The table lists the maximum atomic spin moment and gap between filled and empty levels of 6 point defects in crystals that contain germanium, calculated with LAK in VASP. The structures used here are those relaxed with PBEsol.

```
crystal     crystal structure                                      defect  max. spin moment of an atom (μB)  gap between filled and empty levels (eV)
ZrHfGe2O8               I-4m2                  Al-doped, cell of 36 atoms                              0.16                                     0.048
Ge2SnTe2Se               P3m1                                     12.5% B                              0.29                                     0.000
Si5GeN8                   I-4                   C-doped, cell of 28 atoms                              0.41                                     1.955
Ge3Sn3N8                   R3                   C-doped, cell of 28 atoms                              0.43                                     1.467
Si2GeN4                    Cc  Si vacancy (site 2 of 2), cell of 27 atoms                              0.55                                     0.740
TlAgGeF6                F-43m                   V-doped, cell of 36 atoms                              1.02                                     0.000
```

No clear link between gap between filled and empty levels and maximum atomic spin moment appears here. The 3 crystals that contain nitrogen have a mean gap between filled and empty levels of 1.387 eV, the others one of 0.016 eV.